The formation energy and net spin moment per atom outside the frozen 4f shells in the following table were computed in VASP with PBE+U, for 7 crystals of four elements. The mean atomic mass is given by the formula alone, so it is not a calculated result.

\begin{tabular}{lrrrr}
\hline
crystal & structure & formation energy (eV/atom) & net moment per atom, without frozen 4f (μB) & mean atomic mass (u) \\
\hline
Gd2HoGa4Cu4 & C2/m & -0.43 & 1.347 & 92.0 \\
GdTbNi2B8 & I4/mmm & -0.57 & 0.603 & 43.3 \\
Nd3EuCo3Ge8 & Pmm2 & -0.60 & 0.466 & 89.5 \\
Sr2NdMn3O9 & C2/c & -2.66 & 0.667 & 41.9 \\
SrDyMn2O5 & P4/nmm & -2.81 & 0.000 & 48.9 \\
TbErFe2O6 & P1 & -2.89 & 0.000 & 53.4 \\
SmDyV2O6 & Pmc2\_1 & -3.28 & 0.000 & 51.1 \\
\hline
\end{tabular}

Crystals with a higher formation energy mostly have a larger net spin moment per atom outside the frozen 4f shells as well. Compare GdTbNi2B8 and Sr2NdMn3O9: the formation energy is higher for GdTbNi2B8 (-0.57 eV/atom, against -2.66 eV/atom), but the net spin moment per atom outside the frozen 4f shells is smaller (0.603 μB, against 0.667 μB). For the 4 crystals that contain oxygen, the average formation energy is -2.91 eV/atom. For all the others it is -0.53 eV/atom.